The following table collects the calculated energy above the bulk and mean nearest-neighbour distance of 21 sheets that contain tellurium. The calculations were carried out in UPET at the PET-OMat-S+D3(BJ) level.

```
crystal              form  energy above the bulk (J/m²)  mean nearest-neighbour distance (Å)
W3TeS5           2 layers                          0.53                                2.440
Sc2BiSbTe6   single layer                          0.51                                2.930
As2Te3       single layer                          0.55                                2.735
Ga2TeSe          3 layers                          0.32                                2.516
ScBiTe2S         2 layers                          0.67                                2.860
CdPbTe2          3 layers                          0.33                                2.891
WMoTeSe3     single layer                          0.57                                2.564
Al2TeSe      single layer                          0.28                                2.554
Sb4Te3Se2S   single layer                          0.41                                2.878
CdMoTeO6         2 layers                          0.55                                1.873
Ga2TeS       single layer                          0.30                                2.481
MnBiSbTe4        2 layers                          0.41                                2.952
Re3Te2Se2Br      2 layers                          0.38                                2.573
Bi2Te2S          2 layers                          0.37                                3.003
MoTe4Br      single layer                          0.39                                2.762
ZrTe5        single layer                          0.34                                2.893
GaTeCl           2 layers                          0.26                                2.351
Bi4Sb2Te9        2 layers                          0.40                                3.054
TiGeTe6      single layer                          0.43                                2.792
ScSbTe2Se    single layer                          0.41                                2.882
InSbTe2Se    single layer                          0.50                                2.894
```

Within this table, the mean nearest-neighbour distance and the energy above the bulk show no clear relation. The highest energy above the bulk in the table belongs to ScBiTe2S, with 0.67 J/m², and the lowest to GaTeCl, with 0.26 J/m².